Exercise: comparing mean nearest-neighbour distance and density across crystals of three elements

Using SevenNet-l3i5 as implemented in SevenNet, the mean nearest-neighbour distance and density were calculated for 17 crystals of three elements. The results are shown below. No calculation is needed for the mean atomic mass, which is determined by the formula alone.

| crystal | mean nearest-neighbour distance (Å) | density (g/cm³) | mean atomic mass (u) |
|---|---|---|---|
| Ag5PdSn2 (Pmm2) | 2.88 | 9.713 | 110.40 |
| GaIn3O6 (R3) | 2.08 | 6.831 | 51.02 |
| MnGaNi2 (I4/mmm) | 2.54 | 8.270 | 60.51 |
| KScO2 (R-3m) | 2.31 | 3.421 | 29.01 |
| YZrPt4 (F-43m) | 2.85 | 14.410 | 160.08 |
| Mg3ZnO4 (Cm) | 1.99 | 3.419 | 25.29 |
| Hf2SnO6 (P-3m1) | 2.19 | 9.499 | 63.52 |
| HfTa5N6 (P-31m) | 2.24 | 14.650 | 97.27 |
| MgFe3O4 (Pm-3m) | 2.16 | 5.277 | 31.98 |
| Ca3GeN (Pm-3m) | 2.61 | 3.058 | 41.37 |
| SiGeO4 (P-42_1m) | 1.80 | 5.179 | 27.45 |
| CaPbCl4 (R-3m) | 2.93 | 3.899 | 64.85 |
| TiSi3O8 (C2/m) | 1.79 | 4.189 | 21.68 |
| SiGeSn (Pmna) | 2.49 | 4.708 | 73.14 |
| Hf2In3Au3 (Amm2) | 2.94 | 13.277 | 161.54 |
| TiCo2Sn (Heusler) | 2.64 | 8.360 | 71.11 |
| MnFe6Co (P4/mmm) | 2.46 | 8.145 | 56.12 |

Crystals with a higher mean atomic mass mostly have a higher density as well. A case that runs against it is Ca3GeN, whose mean atomic mass of 41.37 u exceeds the 21.68 u of TiSi3O8, while its density of 3.058 g/cm³ is lower than the value for TiSi3O8, 4.189 g/cm³. Comparing Ca3GeN with TiSi3O8, we find that Ca3GeN has the heavier atoms but also the larger volume per atom (22.5 Å³ against 8.6 Å³). The larger volume explains why Ca3GeN is less dense.